The surface energy, ionisation energy and minimum direct gap of 8 films that contain gallium appear in the table that follows. They come from calculations with PBE, carried out in VASP.

```
crystal,crystal structure,film,surface energy (J/m²),ionisation energy (eV),minimum direct gap (eV)
AlGaO3(100),C2/m,11.9 Å,0.419,7.104,3.104
LaGaO3(11-20),R-3c,11.2 Å,0.893,6.114,2.644
GaCuSeS(010),Cc,3.9 Å,0.265,5.654,2.042
Al3Ga2As2P3(100),Imm2,4.0 Å,0.590,5.692,2.040
Ga2S3(010),Cc,9.8 Å,0.411,6.229,1.834
Al3Ga2Sb5(010),Cm,8.8 Å,0.497,4.731,0.942
AlGaCu2O4(010),C2/m,7.4 Å,1.064,4.729,0.849
Al2GaSbAs2(010),Cm,6.3 Å,0.615,5.101,0.564
```

The ionisation energy and the minimum direct gap broadly rise together: the crystals with a higher ionisation energy are, for the most part, those with a larger minimum direct gap. Compare Ga2S3(010) with GaCuSeS(010). The ionisation energy of Ga2S3(010) is higher (6.229 eV against 5.654 eV), while its minimum direct gap is smaller (1.834 eV against 2.042 eV). Looking down the ionisation energy column, the values run from 4.729 eV for AlGaCu2O4(010) up to 7.104 eV for AlGaO3(100).